The 13 crystals that contain oxygen in this table are compared by formation energy and mean nearest-neighbour distance. The calculations used PBEsol and were run in CP2K 2026.2.

```
crystal             formation energy (eV/atom)  mean nearest-neighbour distance (Å)
LaLuO3 (C2/m)                          −3.4442                                 2.25
Ba2SrHf3O9 (P-3m1)                     −3.5299                                 2.24
Ba2ZrTaO6 (P4/mmm)                     −3.2159                                 2.21
Sr2TiPbO6 (P4/mmm)                     −2.3796                                 2.15
Na2TaNbO6 (Fm-3m)                      −2.6625                                 2.13
Sr4TiSnO8 (C2/m)                       −2.7648                                 2.12
Hf3NbO8 (Amm2)                         −3.3644                                 2.05
TaNbO4 (Cmmm)                          −2.6662                                 2.01
YTaO4 (I-4m2)                          −3.2987                                 2.00
Hf2GeSnO8 (P2)                         −2.5994                                 1.96
Li2SbAsO6 (R-3)                        −1.5256                                 1.93
TaVO5 (I4mm)                           −2.4707                                 1.80
Na3LiC2O6 (P-6m2)                      −1.6908                                 1.69
```

With some exceptions, the crystals with higher formation energies are those with smaller mean nearest-neighbour distances. Sr2TiPbO6 and YTaO4 run against this tendency. Although the formation energy of Sr2TiPbO6 is higher, −2.3796 eV/atom as against −3.2987 eV/atom, its mean nearest-neighbour distance (2.15 Å) is larger than that of YTaO4 (2.00 Å). No crystal in the table exceeds the formation energy of Li2SbAsO6, which is −1.5256 eV/atom, and none falls below that of Ba2SrHf3O9, which is −3.5299 eV/atom.